## Crystals that contain yttrium: calculated band gap, mean nearest-neighbour distance and formation energy

Using VASP at the PBE level, I obtained the band gap, mean nearest-neighbour distance and formation energy for 7 crystals that contain yttrium, as tabulated below. The mean atomic mass in the table is not a result of the calculations but follows directly from each formula.

```
crystal           band gap (eV)  mean atomic mass (u)  mean nearest-neighbour distance (Å)  formation energy (eV/atom)
YNbTe2 (P-3m1)            0.000                109.25                                 2.91                       -0.67
BaYAs (I4/mmm)            0.000                100.39                                 2.96                       -0.66
LaYBr3Cl3 (P-6)           3.384                 71.73                                 2.94                       -2.18
YNbCd2O6 (Cc)             2.607                 50.26                                 2.06                       -2.21
YGa2InO6 (P-3m1)          1.726                 43.92                                 2.02                       -2.21
YSc4N5 (R-3m)             0.000                 33.88                                 2.29                       -1.85
YScAl2N4 (R-3m)           0.605                 30.48                                 2.17                       -1.34
```

In general, the mean nearest-neighbour distance is larger where the formation energy is higher, although the trend is not strict. An exception: YScAl2N4 has a higher formation energy than LaYBr3Cl3 (-1.34 eV/atom against -2.18 eV/atom), yet its mean nearest-neighbour distance of 2.17 Å is smaller than the 2.94 Å of LaYBr3Cl3.

For LaYBr3Cl3 and YGa2InO6, the mean nearest-neighbour distances (2.94 Å and 2.02 Å) differ clearly, although the formation energies (-2.18 eV/atom and -2.21 eV/atom) are nearly the same. In terms of mean nearest-neighbour distance, BaYAs (2.96 Å) and YGa2InO6 (2.02 Å) mark the two ends of the set.

I stress that calculations of this kind cannot tell whether every crystal here can be synthesised. Some are known only on paper.